### How crystals of space group Cccm compare in density and mean nearest-neighbour distance

For 8 crystals of space group Cccm, we calculated the density and mean nearest-neighbour distance. The calculations used PBEsol and were carried out in VASP. No calculation was needed for the mean atomic mass. The chemical formula fixes it.

| crystal | mean atomic mass (u) | density (g/cm³) | mean nearest-neighbour distance (Å) |
|---|---|---|---|
| YSc2InN4 | 44 | 5.9 | 2.2602 |
| HfNiIrSi2 | 97 | 11.3 | 2.3936 |
| CaGa2S4 | 44 | 3.4 | 2.3677 |
| CaGa2Te4 | 99 | 5.4 | 2.7282 |
| BeS2 | 24 | 2.0 | 2.0808 |
| Al4CuAu | 61 | 6.4 | 2.5870 |
| SnBi2Se4 | 122 | 7.1 | 2.9107 |
| Al4AuPd | 69 | 6.9 | 2.6353 |

At the top of the density scale sits HfNiIrSi2, with 11.3 g/cm³. At the bottom sits BeS2, with 2.0 g/cm³. Crystals with a higher mean atomic mass tend to have a higher density as well. The tendency does not hold for CaGa2Te4 and Al4CuAu. Of the two, CaGa2Te4 has the higher mean atomic mass, at 99 u compared with 61 u. But its density of 5.4 g/cm³ is lower than the 6.4 g/cm³ of Al4CuAu. Heavier atoms alone do not make a crystal dense. In CaGa2Te4, each atom claims 30.230 Å³, against 15.830 Å³ in Al4CuAu. That extra space leaves CaGa2Te4 with the lower density. Density is mean atomic mass over volume per atom, and here the volume wins.